## Maximum atomic spin moment and density of states near the Fermi level in films with (111) faces

This entry collects maximum atomic spin moment and density of states near the Fermi level for 6 films with (111) faces. None of the values is measured: I calculated all of them in Quantum ESPRESSO with LDA.

```
crystal      crystal structure                     film  max. spin moment of an atom (μB)  DOS within 0.2 eV of the Fermi level (states/eV per atom)
Ni(111)                      –  14 Å, Ni at the surface                             0.669                                                        1.7
Ni5Ru2(111)                  –  14 Å, Ru at the surface                             0.607                                                        1.5
Ni5Pd2(111)                  –  14 Å, Pd at the surface                             0.734                                                        1.4
MnPt3(111)          Cu3Au type                    4.4 Å                             3.760                                                        1.2
Fe2Au3(111)                  –  12 Å, Fe at the surface                             2.972                                                        1.1
FeNi3(111)          Cu3Au type                    6.0 Å                             2.825                                                        1.0
```

A larger maximum atomic spin moment mostly goes with a lower density of states near the Fermi level in this table. MnPt3(111) has a larger maximum atomic spin moment than FeNi3(111) (3.760 μB against 2.825 μB), yet its density of states near the Fermi level is higher: 1.2 states/eV per atom against 1.0 states/eV per atom. The density of states near the Fermi level ranges from 1.0 states/eV per atom for FeNi3(111) to 1.7 states/eV per atom for Ni(111).